The following table collects the calculated effective electron mass and effective hole mass of 16 crystals that contain sulfur. The calculations were carried out in VASP 6.6.1 at the mBJ level. The structures used here are those obtained earlier by relaxation with PBE. Mean atomic masses are included for reference. They are fixed by the formula and are not calculated quantities.

```
crystal             mean atomic mass (u)  electron mass (mₑ)  hole mass (mₑ)
CdHg4Se4S (Imm2)                   126.3               0.053           0.144
RbCd2AsS (I-4m2)                    83.5               0.143           0.261
Cd5HgTeSe2S3 (Pm)                   95.4               0.178           0.440
Cd5SeS4 (R3m)                       76.9               0.229           0.624
Zn3HgS4 (P3m1)                      65.6               0.275           0.739
Zn6Hg2SeS7 (P3m1)                   68.6               0.258           0.760
CdSnSeS (Pmm2)                      85.5               0.539           0.826
SiTeS (I2_12_12_1)                  62.6               0.553           0.905
B2TeS2 (I4_1md)                     42.7               1.108           0.980
ScAl3Ga4S12 (R3)                    39.5               0.355           1.306
HfSn3S8 (R-3m)                      65.9               0.511           1.323
AgHgAsS3 (Cc)                       79.9               0.568           1.345
CsLiAu2S2 (C2/m)                    99.7               0.445           1.481
Sc3AlGa4S12 (R3)                    41.3               0.429           1.538
SiGeS4 (I-4)                        38.2               1.287           1.642
Si2SnS6 (C2)                        40.8               0.668           1.843
```

The effective hole mass and the effective electron mass tend to rise together across the table. An exception is Sc3AlGa4S12 compared with B2TeS2. Although Sc3AlGa4S12 has the larger effective hole mass, 1.538 mₑ against 0.980 mₑ, its effective electron mass of 0.429 mₑ is smaller than the 1.108 mₑ of B2TeS2. With respect to the effective electron mass, the extremes are SiGeS4 at 1.287 mₑ and CdHg4Se4S at 0.053 mₑ.